Listed below are minimum direct gap and formation energy for 16 crystals of three elements. None of the values is measured, since all come from r2SCAN calculations in VASP 6.6.1.

| crystal | minimum direct gap (eV) | formation energy (eV/atom) |
|---|---|---|
| MgZn3O4 (I-42m) | 1.838 | -1.97 |
| Mg5SeS4 (Imm2) | 3.621 | -1.61 |
| CdPbSe2 (I4/mcm) | 0.331 | -0.57 |
| LiGaC (P6_3/mmc) | 1.872 | 0.15 |
| Sr4IBr7 (Cm) | 4.671 | -2.46 |
| Hf2SN2 (Immm) | 2.507 | -2.04 |
| KIO4 (I4_1/a) | 3.146 | -0.86 |
| Tl3BiCl6 (Fm-3m) | 2.188 | -1.09 |
| MgSnS3 (Cm) | 1.369 | -0.83 |
| CsAsCl4 (Cmmm) | 2.425 | -1.16 |
| HgPt3O6 (Cmmm) | 0.330 | -0.64 |
| MgZn4Te5 (R3m) | 1.829 | -0.65 |
| Zr3HfO8 (C222) | 4.590 | -3.79 |
| IrHS2 (R3m) | 1.768 | -0.37 |
| LiInS2 (I-42d) | 2.742 | -1.15 |
| Pb6SeS5 (C2/m) | 0.684 | -0.67 |

The formation energy ranges from -3.79 eV/atom for Zr3HfO8 to 0.15 eV/atom for LiGaC. Where the formation energy is higher, the minimum direct gap is usually smaller. One exception concerns LiGaC and Pb6SeS5. Of the two, LiGaC has the higher formation energy, at 0.15 eV/atom compared with -0.67 eV/atom. Its minimum direct gap of 1.872 eV is nevertheless larger than the 0.684 eV found for Pb6SeS5.